### Mean nearest-neighbour distance, bulk modulus and Young's modulus of crystals of two elements: Calculated Values

For 12 crystals of two elements, the mean nearest-neighbour distance, bulk modulus and Young's modulus were calculated with PBE+D3(BJ) using CP2K 2026.2, and the table gives the results.

| crystal | structure | mean nearest-neighbour distance (Å) | bulk modulus (GPa) | Young's modulus (GPa) |
|---|---|---|---|---|
| InSn | NiAs type | 3.0878 | 43.33 | 22.6 |
| InTe | R3m | 2.8330 | 24.57 | 34.8 |
| TlAg | CsCl type | 3.0734 | 52.87 | 10.3 |
| CdSe | rock salt | 2.8345 | 69.23 | 84.0 |
| InTe | C2/m | 2.8907 | 28.89 | 40.7 |
| AuSn | NiAs type | 2.8394 | 84.36 | 61.0 |
| BiBr3 | C2/m | 2.9029 | 11.13 | 14.5 |
| CdS | rock salt | 2.7305 | 77.04 | 97.2 |
| Ge3C | P3m1 | 2.1561 | 82.66 | 135.8 |
| InP | NiAs type | 2.7573 | 80.17 | 79.2 |
| RbCl | rock salt | 3.3129 | 16.49 | 21.6 |
| Tl2Te5 | I4/m | 2.9483 | 21.21 | 34.5 |

At 84.36 GPa, the bulk modulus of AuSn is the highest in the set, and at 11.13 GPa, that of BiBr3 is the lowest. The bulk modulus and the Young's modulus mostly rise together across the table. TlAg and Tl2Te5 run against this tendency: TlAg has the higher bulk modulus (52.87 GPa against 21.21 GPa), yet its Young's modulus is lower, 10.3 GPa against 34.5 GPa. Split by whether they contain tellurium, the crystals differ in mean bulk modulus: 24.89 GPa for those 3, 57.48 GPa for the others.